Formation energies in crystals that contain copper

For 16 crystals that contain copper, the formation energies given below were obtained from rev-vdW-DF2 calculations performed in Quantum ESPRESSO 7.5. Unlike the other quantities, the mean atomic mass is obtained from the formula rather than from the calculations.

```
crystal            formation energy (eV/atom)  mean atomic mass (u)
Cu2SnPbSe5 (P3m1)                      -0.194                  94.2
CuBiNF (R3m)                           -0.194                  76.4
ZnCu3S4 (P4mm)                         -0.075                  48.0
InCuBrCl (Amm2)                        -0.574                  73.4
CuSbH4 (Cmmm)                           0.516                  31.6
CuI2 (C2/m)                            -0.370                 105.8
CuBiNCl (R3m)                           0.133                  80.5
CuBiH4 (Cmmm)                           0.498                  46.1
CuPH4 (Cmmm)                            0.479                  16.4
CuSe (P4/nmm)                          -0.068                  71.3
Cu2PBr (P-6m2)                          0.106                  59.5
CdCu3S4 (P4mm)                         -0.106                  53.9
MgCu3S4 (P4mm)                         -0.312                  42.9
CuSn2SbCl8 (P4mm)                      -0.770                  58.9
AlCuSb4Te8 (C2/m)                      -0.125                 114.2
ScCuH2F2 (R3m)                         -1.466                  24.8
```

In this set, mean atomic mass and formation energy do not appear to be related in any clear way. The lowest formation energy in the table is that of ScCuH2F2 (-1.466 eV/atom), and the highest formation energy is that of CuSbH4 (0.516 eV/atom). For Cu2PBr and CuSn2SbCl8, the mean atomic mass is almost the same (59.5 u versus 58.9 u), whereas the formation energy differs distinctly (0.106 eV/atom versus -0.770 eV/atom).